# Crystals of space group Fmmm: calculated mean nearest-neighbour distance and density

Gathered in the table are 9 crystals of space group Fmmm, together with their mean nearest-neighbour distance and density as calculated with CP2K using rev-vdW-DF2. The mean atomic mass requires no calculation, since it is fixed by the formula of each crystal.

```
crystal      mean nearest-neighbour distance (Å)  density (g/cm³)  mean atomic mass (u)
C                                          1.424            2.269                  12.0
Cs2Pd3Se4                                  2.781            5.707                 100.1
Cs2Pd2PtSe4                                2.784            6.260                 110.0
Cs2PdPt2Se4                                2.772            6.785                 119.8
Cs2Pt3Se4                                  2.785            7.331                 129.7
WMo2                                       2.738           13.149                 125.2
AlW2                                       2.694           14.004                 131.6
TiW2                                       2.725           14.439                 138.5
NbW2                                       2.737           15.446                 153.5
```

Taken together, the entries show the density growing with the mean atomic mass in most cases, so that a higher mean atomic mass mostly goes with a higher density. One departure from the trend concerns Cs2Pt3Se4 and WMo2. Although the mean atomic mass of Cs2Pt3Se4 is higher, at 129.7 u compared with 125.2 u, its density is lower, 7.331 g/cm³ against 13.149 g/cm³.

Although its atoms are heavier, Cs2Pt3Se4 is the less dense of the two, because they take up more room, with a volume per atom of 29.4 Å³ against 15.8 Å³ for WMo2. The highest density in the set belongs to NbW2 (15.446 g/cm³), and the lowest to C (2.269 g/cm³). The comparison of Cs2Pt3Se4 and AlW2 is instructive: their mean atomic masses, 129.7 u and 131.6 u, nearly coincide, yet their densities of 7.331 g/cm³ and 14.004 g/cm³ are clearly apart. The 4 crystals that contain tungsten have a mean density of 14.259 g/cm³, compared with 5.670 g/cm³ for the remainder.